Computed Fermi velocity and density of states near the Fermi level for crystals that contain indium

Using FLEUR with PBE, the Fermi velocity and density of states near the Fermi level were computed for 20 crystals that contain indium. The table below summarises the results. Prior to these calculations, r2SCAN had been used to relax the crystal structures. The mean atomic mass given in the table was not a result of the calculations but followed from the chemical formula.

\begin{tabular}{lrrr}
\hline
crystal & mean Fermi velocity (×10⁵ m/s) & mean atomic mass (u) & DOS within 0.2 eV of the Fermi level (states/eV per atom) \\
\hline
Zn3In (I4/mmm) & 15.4 & 77.74 & 0.30 \\
MgInAg2 (Heusler) & 14.0 & 88.72 & 0.21 \\
InAg (WC type) & 11.2 & 111.34 & 0.29 \\
InCuAg (I4mm) & 11.8 & 95.41 & 0.25 \\
In2TeN (R-3m) & 7.5 & 92.81 & 0.36 \\
InCu (R-3m) & 12.0 & 89.18 & 0.36 \\
InS (rock salt) & 7.7 & 73.44 & 0.50 \\
InAgBi (Imm2) & 9.3 & 143.89 & 0.44 \\
CaIn (CsCl type) & 8.8 & 77.45 & 0.49 \\
In2SbN (P-4m2) & 4.7 & 91.35 & 0.42 \\
GaInBi2 (R-3m) & 9.4 & 150.63 & 0.61 \\
InCu (CsCl type) & 10.7 & 89.18 & 0.41 \\
In2TeS (R-3m) & 7.0 & 97.32 & 0.51 \\
InAuPdSb (F-43m) & 5.1 & 134.99 & 0.79 \\
InAlSb2 (Amm2) & 7.2 & 96.33 & 0.46 \\
InAuBi (half-Heusler) & 8.0 & 173.59 & 0.61 \\
InAuPdBi (F-43m) & 5.1 & 156.80 & 0.85 \\
GaInSb2 (R-3m) & 8.8 & 107.02 & 0.60 \\
InAg2Au (P3m1) & 10.9 & 131.88 & 0.23 \\
InCu (Imma) & 10.3 & 89.18 & 0.29 \\
\hline
\end{tabular}

A lower density of states near the Fermi level was usually found in the crystals whose Fermi velocity was higher. Compared with In2SbN, GaInBi2 had a higher Fermi velocity, 9.4 ×10⁵ m/s against 4.7 ×10⁵ m/s, and yet a higher density of states near the Fermi level, 0.61 states/eV per atom against 0.42 states/eV per atom, contrary to the tendency. The Fermi velocity ranged from 4.7 ×10⁵ m/s for In2SbN to 15.4 ×10⁵ m/s for Zn3In. Averaged over the 4 crystals that contain antimony, the Fermi velocity was 6.5 ×10⁵ m/s, and over the remaining ones 9.9 ×10⁵ m/s.